### Crystals of three elements: computed density of states near the Fermi level and density

The table lists 14 crystals of three elements. For each, the density of states near the Fermi level and density come from r2SCAN calculations run in VASP.

```
crystal	DOS within 0.2 eV of the Fermi level (states/eV per atom)	density (g/cm³)
LaYP2 (P4/mmm)	0.1	4.718
NaZnBi (P4/nmm)	0.1	6.411
ScCuSn (half-Heusler)	0.1	6.322
Ge2Sn5C3 (R3m)	0.2	6.014
Zr5CN4 (C2/m)	0.3	7.087
ZrNbC2 (P4/mmm)	0.3	7.147
Al2Au2C3 (R3m)	0.4	8.578
LaPt2Sn (P4/mmm)	0.4	12.534
Ru2SiGe3 (P3m1)	0.4	7.314
V2Si3Ge (C2)	0.5	5.507
LaNbO3 (cubic perovskite)	0.5	6.995
ZrNbIr2 (Amm2)	0.6	13.613
TiNbN2 (P-6m2)	0.6	6.791
NaAsTe2 (P4/mbm)	0.7	5.070
```

Across these crystals, the density of states near the Fermi level says little about the density. The density ranges from 4.718 g/cm³ for LaYP2 to 13.613 g/cm³ for ZrNbIr2.